**Comparing Fermi velocity, density, density of states near the Fermi level and lattice parameter c in crystals of space group I4/mmm that contain gold**

We calculated the Fermi velocity, density, density of states near the Fermi level and lattice parameter c of 7 crystals of space group I4/mmm that contain gold with LDA, using GPAW. The results are shown in the table below.

```
crystal,mean Fermi velocity (×10⁵ m/s),density (g/cm³),DOS within 0.2 eV of the Fermi level (states/eV per atom),c (Å)
AlAu2,11.6,14.629,0.234,8.74
BeAu2,11.0,16.107,0.249,9.95
CuAu2,10.5,16.930,0.300,10.99
AuSn2,9.8,10.782,0.337,12.76
YAu2,6.6,13.561,0.352,8.86
ScAu2,5.8,13.917,0.345,8.64
Zr2Au,4.4,10.527,0.527,11.38
```

There is a tendency in the table: where the density of states near the Fermi level is higher, the Fermi velocity is usually lower. It is a tendency, not a strict law, so some crystals may not follow it. One exception is given by YAu2 and ScAu2, with values of density of states near the Fermi level of 0.352 states/eV per atom and 0.345 states/eV per atom and values of Fermi velocity of 6.6 ×10⁵ m/s and 5.8 ×10⁵ m/s. Here the crystal with the higher density of states near the Fermi level, YAu2, has the higher Fermi velocity. Of all the crystals in the table, Zr2Au has the highest density of states near the Fermi level, at 0.527 states/eV per atom, and AlAu2 has the lowest density of states near the Fermi level, at 0.234 states/eV per atom.